# Computed formation energy, density and mean nearest-neighbour distance of crystals of three elements

The table summarizes the formation energy, density and mean nearest-neighbour distance computed for 11 crystals of three elements, using the MACE-MPA-0 method as implemented in MACE. The mean atomic mass column is determined by the formula of each crystal, not by the calculations.

<table>
<tr><th>crystal</th><th>formation energy (eV/atom)</th><th>density (g/cm³)</th><th>mean nearest-neighbour distance (Å)</th><th>mean atomic mass (u)</th></tr>
<tr><td>Pt3RhO8 (P2/m)</td><td>−0.70</td><td>10.21</td><td>2.013</td><td>68.01</td></tr>
<tr><td>Zn2SnO3 (P6_3mc)</td><td>−1.36</td><td>5.73</td><td>2.052</td><td>49.58</td></tr>
<tr><td>ZrCo2Pt2 (I4/mmm)</td><td>−0.34</td><td>12.39</td><td>2.589</td><td>119.85</td></tr>
<tr><td>NiPdSi2 (P2_1)</td><td>−0.39</td><td>7.24</td><td>2.405</td><td>55.32</td></tr>
<tr><td>ZrHfN (Cmmm)</td><td>−1.27</td><td>9.88</td><td>2.249</td><td>94.57</td></tr>
<tr><td>Ga4Sb3P (Cm)</td><td>−0.19</td><td>5.13</td><td>2.527</td><td>84.39</td></tr>
<tr><td>La3YO6 (Cm)</td><td>−3.60</td><td>6.28</td><td>2.357</td><td>60.16</td></tr>
<tr><td>MnPbS3 (P6_3mc)</td><td>−0.43</td><td>5.82</td><td>2.473</td><td>71.66</td></tr>
<tr><td>TaWN2 (P-3m1)</td><td>−0.57</td><td>15.62</td><td>2.195</td><td>98.20</td></tr>
<tr><td>Co4NiSi10 (I4/m)</td><td>−0.48</td><td>4.89</td><td>2.325</td><td>38.35</td></tr>
<tr><td>V2FeRu (P4/mmm)</td><td>−0.20</td><td>8.37</td><td>2.532</td><td>64.70</td></tr>
</table>

Crystals with a higher formation energy tend to show a larger mean nearest-neighbour distance as well. One counterexample is found in Pt3RhO8, whose formation energy is higher than that of La3YO6 (−0.70 eV/atom against −3.60 eV/atom) while its mean nearest-neighbour distance is smaller (2.013 Å against 2.357 Å). Among the crystals listed, Ga4Sb3P exhibits the highest formation energy, at −0.19 eV/atom, while La3YO6 exhibits the lowest, at −3.60 eV/atom.